# Surface energy and work function for a set of films that contain hafnium

Table contents: surface energy and work function of 10 films that contain hafnium, from PBEsol calculations performed with GPAW.

```
crystal	crystal structure	film	surface energy (J/m²)	work function (eV)
ZrHfSe4(11-20)	R-3m	7.4 Å	0.4	4.8
Hf2TiC2O(110)	I4/mmm	9.1 Å	1.5	3.3
ZrHfIn2(010)	P2_1/m	8.2 Å	1.6	4.1
HfFe6Ge6(10-11)	P6/mmm	11.3 Å	1.7	4.6
HfTiGe2(010)	P2_1/m	11.4 Å	1.7	3.8
HfTi2CN2(010)	Imm2	4.3 Å	1.8	2.8
HfTi2Nb3C6(100)	C2/m	19.9 Å	1.8	4.0
HfTaNbC3(010)	Imm2	4.5 Å	2.0	3.3
HfNi4W(100)	C2/m	11.7 Å	2.6	5.0
Hf4CdPt(100)	C2/m	5.6 Å	2.7	3.9
```

Surface energy and work function show no systematic correlation here. The 4 crystals that contain carbon have a mean work function of 3.3 eV, against 4.4 eV for the remainder.